Listed are 14 crystals that contain selenium with their density of states near the Fermi level, volume per atom, formation energy and density, all calculated with PBE+D3(BJ) as implemented in GPAW. Whether all of these crystals can be made is beyond what such calculations show. A few exist only as computed structures.

| crystal | DOS within 0.2 eV of the Fermi level (states/eV per atom) | volume per atom (Å³) | formation energy (eV/atom) | density (g/cm³) |
|---|---|---|---|---|
| Pt3Te2Se4 (P3m1) | 0.340 | 21.03 | -0.369 | 10.1 |
| ReWSe4 (P-6m2) | 0.559 | 19.48 | -0.321 | 9.7 |
| PtMoTe2Se2 (P3m1) | 0.462 | 22.12 | -0.186 | 8.8 |
| TaMoSe4 (Cm) | 0.530 | 20.20 | -0.743 | 8.1 |
| VReSe4 (P-6m2) | 0.770 | 18.99 | -0.420 | 8.1 |
| Hf3Te2Se3S (Cm) | 0.170 | 25.48 | -1.212 | 7.7 |
| Fe4Te3Se (P4mm) | 0.653 | 19.61 | -0.107 | 7.3 |
| NbBiSe4 (P-6m2) | 0.842 | 23.93 | -0.351 | 7.1 |
| ZrHfTe2Se2 (C2/m) | 0.194 | 26.64 | -1.087 | 7.1 |
| HfSnTeSe3 (Cm) | 0.282 | 26.73 | -0.715 | 6.9 |
| SnTeSe (P6_3mc) | 0.576 | 27.19 | -0.100 | 6.6 |
| Sn2Te3Se (P3m1) | 0.532 | 29.23 | -0.093 | 6.6 |
| ZrTeSe (P-3m1) | 0.257 | 26.26 | -1.118 | 6.3 |
| TiSnSe4 (C2/m) | 0.342 | 23.17 | -0.680 | 5.8 |

Sn2Te3Se has the largest volume per atom in the table (29.23 Å³), and VReSe4 has the smallest volume per atom (18.99 Å³). The volume per atom tends to run against the density: a higher density usually comes with a smaller volume per atom. Compare ZrHfTe2Se2 with TiSnSe4: the density is 7.1 g/cm³ against 5.8 g/cm³, while the volume per atom is 26.64 Å³ against 23.17 Å³, so the volume per atom of ZrHfTe2Se2 is larger despite its higher density. The higher density of ZrHfTe2Se2 compared with TiSnSe4 comes from heavier atoms, not from closer packing. The mean atomic mass is 113.81 u against 80.41 u, which outweighs the larger volume per atom of ZrHfTe2Se2.